This table gives mean nearest-neighbour distance and formation energy for 12 crystals that contain indium. The values are not measured. They were calculated with PBE, using VASP.

| crystal | mean nearest-neighbour distance (Å) | formation energy (eV/atom) |
|---|---|---|
| Zn2GaInO5 (P6_3/mmc) | 2.0033 | -1.5958 |
| In2SeS (Pmn2_1) | 2.6075 | -0.4885 |
| GaIn2Tl2Sb5 (Imm2) | 2.8167 | -0.0185 |
| AlGaIn4N6 (Cm) | 2.0344 | -0.2078 |
| GaInO3 (I4/mcm) | 2.0135 | -1.4349 |
| ScGa2InO6 (R3) | 2.0275 | -2.1359 |
| In2TeO2 (I4/mmm) | 2.4481 | -0.8703 |
| La2GaInO6 (R-3) | 2.1040 | -2.5679 |
| In3CuAu2 (P-3m1) | 2.7403 | -0.1565 |
| In2SbN (R-3m) | 2.6472 | 0.3289 |
| ZnInCuSb2 (Pmmm) | 2.7678 | 0.1766 |
| Li2InPb (P4/mmm) | 3.0256 | -0.2849 |

Among these crystals, the formation energy ranges from -2.5679 eV/atom for La2GaInO6 to 0.3289 eV/atom for In2SbN. The formation energy and the mean nearest-neighbour distance tend to rise together: a higher formation energy usually goes with a larger mean nearest-neighbour distance. The tendency does not hold for In2SbN and Li2InPb. For In2SbN, the formation energy is 0.3289 eV/atom and the mean nearest-neighbour distance is 2.6472 Å. For Li2InPb, they are -0.2849 eV/atom and 3.0256 Å. So In2SbN has the higher formation energy but the smaller mean nearest-neighbour distance. If we take the 5 crystals that contain oxygen, their average formation energy is -1.7210 eV/atom. The remaining crystals average -0.0930 eV/atom.